Crystals that contain aluminium: band gaps

For 12 crystals that contain aluminium, the band gaps were calculated with evGW@r2SCAN, using VASP, and are given below. Before these calculations, all structures had been relaxed with r2SCAN. The mean atomic mass in the table was not a result of the calculations but followed from the formula.

| crystal | structure | mean atomic mass (u) | band gap (eV) |
|---|---|---|---|
| AlB2N3 | Imm2 | 15 | 4.9 |
| LiAlO2 | R3m | 16 | 5.5 |
| Li3AlGa2O6 | Cm | 24 | 4.3 |
| AlBP2 | Pmn2_1 | 25 | 1.5 |
| LaYAl2O6 | P4/mmm | 38 | 5.5 |
| AlCuS2 | P6_3/mmc | 39 | 2.6 |
| Al3As2P | I-4m2 | 44 | 2.4 |
| AlAgS2 | P6_3/mmc | 50 | 3.1 |
| LaAl2BiO6 | P4/mmm | 50 | 4.7 |
| AlAs | zinc blende | 51 | 2.4 |
| Al6Sb3As2P | Cm | 59 | 1.5 |
| AlIn6Sb7 | R3 | 112 | 0.4 |

In most cases, a higher mean atomic mass went with a smaller band gap. AlAgS2 and AlBP2 went against this. With a mean atomic mass of 50 u, AlAgS2 exceeded AlBP2, at 25 u, yet the band gap of AlAgS2 was 3.1 eV and thus larger than the 1.5 eV of AlBP2. Splitting the table into the 4 crystals that contain oxygen and the rest gave mean band gaps of 5.0 eV and 2.4 eV.